Density, net spin moment per atom, degree of spin polarisation near the Fermi level and mean nearest-neighbour distance of crystals that contain cadmium

Here you will find 8 crystals that contain cadmium, each with its density, net spin moment per atom, degree of spin polarisation near the Fermi level and mean nearest-neighbour distance as calculated in VASP 6.6.1 at the PBE level.

```
crystal     structure  density (g/cm³)  net moment per atom (μB)  degree of spin polarisation (%)  mean nearest-neighbour distance (Å)
MgCdCu2O4          Pm              5.3                       0.2                               68                               2.0020
VCdSO2         P4/mmm              5.3                       0.2                               71                               2.1614
Mn2ZnCdO4      P4/mmm              6.2                       1.2                               79                               2.2704
MnCdTeSe         P3m1              6.4                       1.2                                1                               2.8369
ZnCdFeNi         Pmm2              8.4                       0.7                               49                               2.6268
Mn2CdFe4Ge       R-3m              8.5                       1.4                                7                               2.4606
Cd3CoCu3Ag       P4mm              9.0                       0.2                               40                               2.6818
MnCd2Rh       Heusler              9.2                       0.9                               29                               2.8156
```

The 3 crystals that contain oxygen have a mean density of 5.6 g/cm³, the others one of 8.3 g/cm³. The mean nearest-neighbour distance mostly rises along with the density. Mn2CdFe4Ge and MnCdTeSe go against this: Mn2CdFe4Ge has a density of 8.5 g/cm³ and MnCdTeSe one of 6.4 g/cm³, but the mean nearest-neighbour distance is 2.4606 Å for Mn2CdFe4Ge and 2.8369 Å for MnCdTeSe, so that of Mn2CdFe4Ge is smaller.